Table of density and lattice parameter a: crystals with the bcc structure

This table holds density and lattice parameter a of 7 crystals with the bcc structure, all worked out by calculation in VASP with PBEsol+D3(BJ).

| crystal | density (g/cm³) | a (Å) |
|---|---|---|
| K | 1.0 | 5.0705 |
| Pb | 12.2 | 3.8319 |
| Sn | 7.9 | 3.6812 |
| Ge | 6.9 | 3.2643 |
| Ag | 11.2 | 3.1772 |
| W | 19.9 | 3.1321 |
| Pt | 21.9 | 3.0907 |

The lattice parameter a ranges from 3.0907 Å for Pt to 5.0705 Å for K. Crystals with a larger lattice parameter a mostly have a lower density.

One exception: Pb has a larger lattice parameter a than Ge, 3.8319 Å against 3.2643 Å, but a higher density, 12.2 g/cm³ against 6.9 g/cm³. For Ag and W the lattice parameter a is nearly equal, 3.1772 Å against 3.1321 Å, whilst the density is 11.2 g/cm³ against 19.9 g/cm³.